Notes on selenium-doped crystals: distance to the site's neighbours and change in volume per atom

We look at 15 selenium-doped crystals in this table. The distance to the site's neighbours and change in volume per atom were calculated with GFN1-xTB, using tblite.

| crystal | crystal structure | defect | mean distance to neighbours (Å) | change in volume (%) |
|---|---|---|---|---|
| Al2Ga2As3P | P-4m2 | Se-doped, cell of 32 atoms | 2.474 | 2.546 |
| InP | wurtzite | Se-doped, cell of 36 atoms | 2.691 | 1.173 |
| AlGa4InAs2P4 | Cm | Se-doped, cell of 36 atoms | 2.541 | 1.675 |
| Ga4As3P | Amm2 | Se-doped, −1.5% biaxial strain in the (001) plane, cell of 32 atoms | 2.556 | 1.455 |
| TiS2 | Fd-3m | Se-doped, cell of 48 atoms | 2.504 | 0.210 |
| Al2Ga3As5 | R3m | Se-doped, cell of 40 atoms | 2.559 | 1.635 |
| Al6SbAsP4 | Cm | Se-doped, cell of 36 atoms | 2.515 | 1.751 |
| Al4In3As3P4 | R3m | Se-doped, cell of 42 atoms | 2.485 | 0.726 |
| Al5As3P2 | R3m | Se-doped, cell of 30 atoms | 2.506 | 2.737 |
| AlGa2As3 | Imm2 | Se-doped, −1% biaxial strain in the (001) plane, cell of 30 atoms | 2.552 | 1.810 |
| Al2AsP | R3m | Se-doped, cell of 52 atoms | 2.506 | 1.712 |
| B5As2P3 | Imm2 | Se-doped, cell of 30 atoms | 2.123 | 1.513 |
| TiN | rock salt | Se-doped, cell of 32 atoms | 2.370 | 5.595 |
| Ti2CN | P4/mmm | Se-doped, cell of 32 atoms | 2.350 | 5.046 |
| In2AsP | P-4m2 | Se-doped, cell of 24 atoms | 2.695 | 1.961 |

Se-doped In2AsP has the largest distance to the site's neighbours in the table, at 2.695 Å. Se-doped B5As2P3 has the smallest distance to the site's neighbours, at 2.123 Å. The distance to the site's neighbours and the change in volume per atom do not follow each other in any clear way in this set. Among the crystals that contain indium, 4 in all, the mean distance to the site's neighbours is 2.603 Å. Among the others it is 2.456 Å.